For this table we calculated the volume per atom, formation energy and maximum atomic spin moment of 7 crystals of space group C2, using PBE as implemented in VASP 6.6.1. The mean atomic mass is not a calculated result. It follows directly from the formula.

<table>
<tr><th>crystal</th><th>volume per atom (Å³)</th><th>formation energy (eV/atom)</th><th>max. spin moment of an atom (μB)</th><th>mean atomic mass (u)</th></tr>
<tr><td>Li4IrRuO6</td><td>9.22</td><td>−1.482</td><td>1.6</td><td>34.75</td></tr>
<tr><td>NaVP2S7</td><td>26.58</td><td>−0.530</td><td>1.8</td><td>32.75</td></tr>
<tr><td>Nb2CrP</td><td>15.10</td><td>−0.438</td><td>1.0</td><td>67.20</td></tr>
<tr><td>Ti3Pb3S2O2</td><td>20.16</td><td>−0.981</td><td>0.6</td><td>86.13</td></tr>
<tr><td>LaMn5Al7</td><td>15.49</td><td>−0.263</td><td>2.6</td><td>46.34</td></tr>
<tr><td>Ba2AlCo2</td><td>25.39</td><td>0.170</td><td>0.9</td><td>83.90</td></tr>
<tr><td>V3Ni3As2</td><td>13.10</td><td>−0.280</td><td>0.0</td><td>59.84</td></tr>
</table>

If you sort by maximum atomic spin moment, LaMn5Al7 comes out on top with 2.6 μB, while V3Ni3As2 sits at the bottom with 0.0 μB. The mean atomic mass mostly runs against the maximum atomic spin moment: when the maximum atomic spin moment is larger, the mean atomic mass is usually lower. The trend does not hold for Ba2AlCo2 and V3Ni3As2. Ba2AlCo2 has a larger maximum atomic spin moment than V3Ni3As2 (0.9 μB and 0.0 μB). Its mean atomic mass of 83.90 u is still higher than the 59.84 u of V3Ni3As2.